# Calculated mean nearest-neighbour distance and formation energy for crystals of space group P-3m1

For each of 15 crystals of space group P-3m1, the mean nearest-neighbour distance and formation energy were calculated with LDA in SIESTA and entered in the table below.

```
crystal     mean nearest-neighbour distance (Å)  formation energy (eV/atom)
Ge3C                                      2.097                      0.5638
AlBP2                                     2.112                      0.0257
Ge2Sb2Te5                                 2.974                     −0.1143
GeSb4Te7                                  3.001                     −0.1292
Ga2Ge2Te5                                 2.814                     −0.1393
Ni5CuSn6                                  2.519                     −0.1835
CaPb2Bi2                                  3.219                     −0.2496
Pt2TeSe3                                  2.573                     −0.2949
GeSn3Se8                                  2.664                     −0.3007
GaInTeSe                                  2.618                     −0.3557
VSn3Se8                                   2.599                     −0.4038
CuPd5Sn6                                  2.675                     −0.4266
Zn2Ga2S5                                  2.410                     −0.8083
BaMg2As2                                  2.808                     −1.0364
Ba3CaTa2O9                                2.159                     −3.5949
```

The highest formation energy belongs to Ge3C (0.5638 eV/atom) and the lowest to Ba3CaTa2O9 (−3.5949 eV/atom). Whether the mean nearest-neighbour distance is high or low tells little about the formation energy of these crystals.